# Table of mean nearest-neighbour distance and band gap for crystals that contain oxygen

I calculated the mean nearest-neighbour distance and band gap of 10 crystals that contain oxygen with PBEsol, using VASP 6.6.1, and put the results in the table below. The mean atomic mass column comes straight from the chemical formula, not from the calculations.

| crystal | mean nearest-neighbour distance (Å) | band gap (eV) | mean atomic mass (u) |
|---|---|---|---|
| Gd2SbO2 (I4/mmm) | 2.487 | 0.000 | 94 |
| Ba3SrBi2O9 (P-3m1) | 2.275 | 0.246 | 71 |
| BaRuO3 (cubic perovskite) | 2.158 | 0.000 | 57 |
| ZnCdO2 (Cm) | 2.025 | 0.000 | 52 |
| CsRu2O6 (Fd-3m) | 2.031 | 0.000 | 48 |
| Ca2TaSnO6 (P4/mmm) | 2.167 | 0.000 | 48 |
| CsRb6Na5O12 (Pmm2) | 2.071 | 1.458 | 40 |
| LiGaCo2O4 (C2/m) | 1.934 | 0.000 | 32 |
| ScAl2InO6 (Imm2) | 1.925 | 2.401 | 31 |
| CoCO3 (R-3c) | 1.450 | 0.000 | 24 |

Gd2SbO2 has the largest mean nearest-neighbour distance in the table at 2.487 Å, and CoCO3 has the smallest mean nearest-neighbour distance at 1.450 Å. Crystals with a larger mean nearest-neighbour distance mostly have a higher mean atomic mass as well, though not in every case. One case that doesn't fit is CsRb6Na5O12 compared with ZnCdO2. The mean nearest-neighbour distance of CsRb6Na5O12 is 2.071 Å and that of ZnCdO2 is 2.025 Å, but the mean atomic mass of CsRb6Na5O12 (40 u) is lower than the 52 u of ZnCdO2. Calculations of this kind don't tell you whether all of these crystals can actually be made, and some of them exist only on paper.